## Computed values of ionisation energy and minimum direct gap for films that contain beryllium

The following table holds calculated ionisation energy and minimum direct gap for 7 films that contain beryllium. The calculations used PBEsol and were run in GPAW. The crystal structures had been relaxed beforehand with r2SCAN.

```json
[
  {"crystal": "Zn2BeSe2S(11-20)", "crystal structure": "P3m1", "film": "9.5 Å", "ionisation energy (eV)": 5.777, "minimum direct gap (eV)": 2.360},
  {"crystal": "Zn2BeTeS2(010)", "crystal structure": "Imm2", "film": "7.8 Å", "ionisation energy (eV)": 4.902, "minimum direct gap (eV)": 1.659},
  {"crystal": "Zn2BeS3(11-20)", "crystal structure": "P3m1", "film": "3.7 Å", "ionisation energy (eV)": 6.402, "minimum direct gap (eV)": 3.615},
  {"crystal": "ZnBeCdSe3(11-20)", "crystal structure": "P3m1", "film": "5.9 Å", "ionisation energy (eV)": 5.823, "minimum direct gap (eV)": 2.059},
  {"crystal": "BeF2(0001)", "crystal structure": "P3_121", "film": "5.2 Å", "ionisation energy (eV)": 8.867, "minimum direct gap (eV)": 7.215},
  {"crystal": "BeCd4Te3Se2(010)", "crystal structure": "Cm", "film": "4.3 Å", "ionisation energy (eV)": 5.636, "minimum direct gap (eV)": 2.336},
  {"crystal": "BeSiAs2(110)", "crystal structure": "I-42d", "film": "15.1 Å", "ionisation energy (eV)": 5.079, "minimum direct gap (eV)": 1.062}
]
```

- The minimum direct gap and the ionisation energy mostly rise together: crystals with a larger minimum direct gap usually show a higher ionisation energy.
- Zn2BeSe2S(11-20) and ZnBeCdSe3(11-20) go against this tendency: Zn2BeSe2S(11-20) has the larger minimum direct gap of the two (2.360 eV against 2.059 eV), yet its ionisation energy, 5.777 eV, is lower than that of ZnBeCdSe3(11-20), 5.823 eV.
- Of the crystals in the table, BeF2(0001) has the largest minimum direct gap, 7.215 eV, and BeSiAs2(110) the smallest minimum direct gap, 1.062 eV.